A comparison of lattice parameter a and density in crystals with the fluorite structure

Listed below are the lattice parameter a and density of 10 crystals with the fluorite structure, as obtained from calculations at the SevenNet-0 level with SevenNet.

```json
[
  {"crystal": "TiO2", "a (Å)": 4.8231, "density (g/cm³)": 4.73},
  {"crystal": "CaCl2", "a (Å)": 6.7533, "density (g/cm³)": 2.39},
  {"crystal": "HfO2", "a (Å)": 5.0748, "density (g/cm³)": 10.70},
  {"crystal": "CoRu2", "a (Å)": 5.5010, "density (g/cm³)": 10.42},
  {"crystal": "TiH2", "a (Å)": 4.4233, "density (g/cm³)": 3.83},
  {"crystal": "CrH2", "a (Å)": 4.1029, "density (g/cm³)": 5.19},
  {"crystal": "CuIr2", "a (Å)": 5.6863, "density (g/cm³)": 16.18},
  {"crystal": "SrCl2", "a (Å)": 7.0509, "density (g/cm³)": 3.00},
  {"crystal": "GeSn2", "a (Å)": 6.9722, "density (g/cm³)": 6.08},
  {"crystal": "ZrO2", "a (Å)": 5.1491, "density (g/cm³)": 6.00}
]
```

The density ranges from 2.39 g/cm³ for CaCl2 to 16.18 g/cm³ for CuIr2. The data do not indicate a systematic dependence of the lattice parameter a on the density. For GeSn2 the density is 6.08 g/cm³, for ZrO2 it is 6.00 g/cm³, practically the same. Their lattice parameter a, however, is 6.9722 Å and 5.1491 Å respectively.